We consider 6 crystals of space group Cmcm that contain silicon. For each of them, bulk modulus, lattice parameter c, lattice parameter b and transverse speed of sound were calculated with PBEsol, using Quantum ESPRESSO 7.5.

\begin{tabular}{lrrrr}
\hline
crystal & bulk modulus (GPa) & c (Å) & b (Å) & transverse speed of sound (km/s) \\
\hline
HfSi & 162.49 & 3.7151 & 9.7627 & 3.1 \\
ZrSi & 152.30 & 3.7414 & 9.8770 & 4.1 \\
CaSi & 56.93 & 3.8633 & 10.6440 & 4.1 \\
SrSi & 47.23 & 4.0014 & 11.2523 & 3.0 \\
BaSi & 36.28 & 4.0792 & 11.9095 & 2.0 \\
TiSi2 & 141.32 & 3.5548 & 13.3470 & 5.3 \\
\hline
\end{tabular}

The bulk modulus ranges from 36.28 GPa for BaSi to 162.49 GPa for HfSi. So HfSi has the highest value, and BaSi has the lowest. A tendency appears when we sort by the bulk modulus. As the bulk modulus becomes higher, the lattice parameter c mostly becomes smaller. An exception to the trend: HfSi has a higher bulk modulus than TiSi2 (162.49 GPa against 141.32 GPa), but a larger lattice parameter c (3.7151 Å against 3.5548 Å). Look at CaSi 56.93 GPa, SrSi 47.23 GPa, BaSi 36.28 GPa. The crystals differ only in one element, which descends its group. The bulk modulus decreases throughout.